# Table of defect formation energy and gap between filled and empty levels for point defects in crystals that contain molybdenum

For 9 point defects in crystals that contain molybdenum, the table reports the defect formation energy and gap between filled and empty levels as calculated with r2SCAN in VASP.

```
crystal      crystal structure                                             defect  defect formation energy (eV)  gap between filled and empty levels (eV)
WMoO6                     P4cc                       Mo vacancy, cell of 31 atoms                        17.404                                     0.318
Ba3SrMo4O16                 P1         O vacancy (site 2 of 16), cell of 23 atoms                         5.299                                     1.576
Li2CuWMoO8                  P1         Li vacancy (site 2 of 2), cell of 25 atoms                         5.042                                     0.335
MoSi2                   P6_222                  Li interstitial, cell of 28 atoms                         4.897                                     0.000
CaMo2PbO8                  I-4                  Cu interstitial, cell of 25 atoms                         3.131                                     0.083
MoTeSe                       –  Te vacancy (site 2 of 2), sheet, cell of 35 atoms                         1.653                                     0.106
W2MoSi6                   C222                 W-on-Mo antisite, cell of 36 atoms                         0.629                                     0.000
MnMoO4                    P2/c                Mn-on-Mo antisite, cell of 24 atoms                        -0.443                                     0.000
MoO3                    P2_1/c                   H interstitial, cell of 33 atoms                        -0.599                                     0.000
```

A higher defect formation energy generally goes along with a larger gap between filled and empty levels in this table, although the trend is not strict. Compared with the Te vacancy in MoTeSe, the Li interstitial in MoSi2 has a higher defect formation energy (4.897 eV against 1.653 eV) and still a gap between filled and empty levels that is smaller (0.000 eV against 0.106 eV). These energies describe neutral defects. The pure elements serve as the source and sink for exchanged atoms.